Results for crystals that contain boron: density and mean nearest-neighbour distance

PBEsol calculations in GPAW give the density and mean nearest-neighbour distance shown below for 16 crystals that contain boron. Unlike the other columns, the mean atomic mass follows from the formula alone.

```
crystal     structure  density (g/cm³)  mean atomic mass (u)  mean nearest-neighbour distance (Å)
MgB12C2          R-3m             2.57                 11.87                                 1.67
BP               R-3m             2.98                 20.89                                 1.86
MgGeB2C        Pmn2_1             3.47                 26.11                                 1.94
LaSnB12        P4/mmm             4.49                 27.67                                 1.86
Al2B3As2P3         Cm             3.52                 32.92                                 2.08
BaSnB2O6          R-3             4.82                 37.37                                 1.58
TaBO4        I4_1/amd             7.99                 42.63                                 1.57
TaMoB4          P-6m2             9.50                 53.36                                 1.94
LuBS3            R-3c             4.59                 56.39                                 1.98
LuNi2SiB2      I4/mmm             7.70                 57.01                                 2.12
AlB2Sb2As        P3m1             5.20                 61.17                                 2.23
ScRh3B          Pm-3m             8.91                 72.90                                 2.21
GaB3Sb4          Amm2             6.04                 73.65                                 2.31
TaGe2B           P3m1             8.39                 84.25                                 2.30
Ta3W3B2P2        Amm2            14.85                117.79                                 2.32
LuIr3B2        P6/mmm            16.44                128.88                                 2.35
```

Where the mean nearest-neighbour distance is larger, the mean atomic mass is usually higher too. One case against the tendency is MgGeB2C versus TaBO4: mean nearest-neighbour distance 1.94 Å against 1.57 Å, but mean atomic mass 26.11 u against 42.63 u, so the mean atomic mass of MgGeB2C is lower. The mean nearest-neighbour distance spans from 1.57 Å for TaBO4 to 2.35 Å for LuIr3B2.